## Formation energy and band gap of crystals that contain oxygen

The formation energy and band gap shown for the following 10 crystals that contain oxygen were obtained by calculation, with LDA as the method and VASP as the code.

| crystal | formation energy (eV/atom) | band gap (eV) |
|---|---|---|
| Zr2HfO6 (Immm) | -3.8974 | 3.4 |
| Ba2AgSbO6 (I4/m) | -2.1122 | 0.9 |
| YAlO3 (P6_3/mmc) | -3.6830 | 3.8 |
| Ca6SiGeO2 (P4/mmm) | -1.7800 | 0.0 |
| BaSrHfTiO6 (Pmm2) | -3.6645 | 2.4 |
| TiGeO4 (Cmmm) | -2.7694 | 1.2 |
| ReMoO6 (P42_12) | -2.1073 | 0.0 |
| TaNbO5 (Amm2) | -3.1096 | 1.6 |
| Sr2RuSnO6 (P4/mmm) | -2.3570 | 0.0 |
| CaHfAl2O6 (R32) | -3.5414 | 4.0 |

At -1.7800 eV/atom, the formation energy of Ca6SiGeO2 is the highest in the set. At the other end is Zr2HfO6, with -3.8974 eV/atom. In most cases, a crystal whose band gap is larger has a lower formation energy. Compare CaHfAl2O6 with Zr2HfO6: the band gap is 4.0 eV for CaHfAl2O6 and 3.4 eV for Zr2HfO6, so CaHfAl2O6 has the larger band gap. Its formation energy, however, is higher, -3.5414 eV/atom against -3.8974 eV/atom. Of the crystals listed, 3 contain hafnium. Their mean formation energy is -3.7011 eV/atom, compared with -2.5598 eV/atom for the others.

Some of these crystals exist only on paper, and calculations of this kind do not show which of them can be made.